## Crystals of 5 elements: formation energy and mean nearest-neighbour distance

The table we put together listed the formation energy and mean nearest-neighbour distance of 17 crystals of 5 elements, all calculated with LDA in SIESTA 5.4.2.

| crystal | structure | formation energy (eV/atom) | mean nearest-neighbour distance (Å) |
|---|---|---|---|
| LiInBi7SbTe14 | Pm | -0.271 | 3.02 |
| AlCdAgHgTe4 | I-4 | -0.228 | 2.68 |
| Ti2W2Te6SeS | Pm | -0.464 | 2.59 |
| TaNbWMoAs8 | Cm | -0.356 | 2.57 |
| AlGaIn2Sb2As2 | Cm | -0.192 | 2.55 |
| ZnCdHg2Te2S2 | P3m1 | -0.320 | 2.51 |
| NbMoSn2Se3S5 | Cm | -0.641 | 2.48 |
| CuAgHgSnSe4 | Aem2 | -0.111 | 2.48 |
| NbW3TeSe4S3 | Cm | -0.733 | 2.47 |
| NbWMo2Se5S3 | Pm | -0.878 | 2.45 |
| Mg3Zn3TeSe3S2 | P31m | -0.923 | 2.42 |
| NiPdIr2Si3Ge | Pm | -0.570 | 2.37 |
| CoNiPt2Ir4Si8 | Cm | -0.732 | 2.33 |
| Al2Ga3InP3N3 | P31m | -0.621 | 2.07 |
| MgZn2GaInO6 | Pm | -2.164 | 1.95 |
| Cr2Cu6BrClO8 | P4mm | -1.213 | 1.90 |
| ZrHfTiGeO8 | I-4 | -3.368 | 1.87 |

For formation energy, the range ran from -3.368 eV/atom for ZrHfTiGeO8 up to -0.111 eV/atom for CuAgHgSnSe4. We saw mean nearest-neighbour distance follow formation energy in the main, so that a higher formation energy usually went with a larger mean nearest-neighbour distance. One exception was CuAgHgSnSe4 against Ti2W2Te6SeS. CuAgHgSnSe4 had the higher formation energy (-0.111 eV/atom against -0.464 eV/atom), yet its mean nearest-neighbour distance was smaller, 2.48 Å against 2.59 Å. Among the 3 crystals that contain oxygen, the average formation energy was -2.248 eV/atom, against -0.503 eV/atom among all the others.